Table: substitution energy and density of states near the Fermi level of point defects in crystals that contain oxygen

Runs in VASP 6.6.1 with PBEsol gave the substitution energy and density of states near the Fermi level of the 8 point defects in crystals that contain oxygen listed in the table.

| crystal | crystal structure | defect | substitution energy (eV) | DOS within 0.4 eV of the Fermi level (states/eV per atom) |
|---|---|---|---|---|
| Fe3O4 | Fd-3m | Al-doped, cell of 28 atoms | -4.65 | 0.68 |
| NbO | Pm-3m | Se-doped, cell of 24 atoms | 6.16 | 0.43 |
| Zr4O | R-3 | C-doped, cell of 30 atoms | 4.15 | 0.72 |
| PtIrO4 | Cmmm | N-doped, cell of 24 atoms | 1.74 | 0.52 |
| CoPtO2 | R-3m | Ag-doped, cell of 28 atoms | 4.36 | 0.43 |
| IrO2 | P4_2/mnm | Ru-doped, cell of 24 atoms | -0.91 | 0.47 |
| Sr2TiTaO6 | I4/m | Nb-doped, cell of 40 atoms | 0.28 | 0.21 |
| TiIrO4 | Cmmm | Cl-doped, cell of 24 atoms | 2.05 | 0.34 |

In this table, knowing the density of states near the Fermi level of a crystal said little about its substitution energy. Each defect was neutral, and its energy referred to exchange of atoms with the pure elements.